The table covers 10 crystals with the rock-salt structure. Their elastic constant C11 and Young's modulus were not measured but calculated, using RPBE as implemented in VASP.

| crystal | C11 (GPa) | Young's modulus (GPa) |
|---|---|---|
| SnTe | 102.9 | 62.82 |
| ScBi | 117.6 | 72.12 |
| GeTe | 133.6 | 89.24 |
| ScSb | 137.9 | 85.31 |
| YS | 211.7 | 106.40 |
| ScN | 354.8 | 346.84 |
| AlN | 401.0 | 482.50 |
| ZrN | 501.5 | 355.92 |
| TiN | 541.8 | 434.87 |
| NbN | 614.2 | 316.07 |

- In most pairs of crystals, the one with the higher elastic constant C11 also had the higher Young's modulus.
- Not every pair followed it. NbN had a higher elastic constant C11 than AlN (614.2 GPa against 401.0 GPa), but a Young's modulus of 316.07 GPa, which was lower than the 482.50 GPa of AlN.
- The 5 crystals that contain nitrogen had a mean elastic constant C11 of 482.7 GPa, the others one of 140.7 GPa.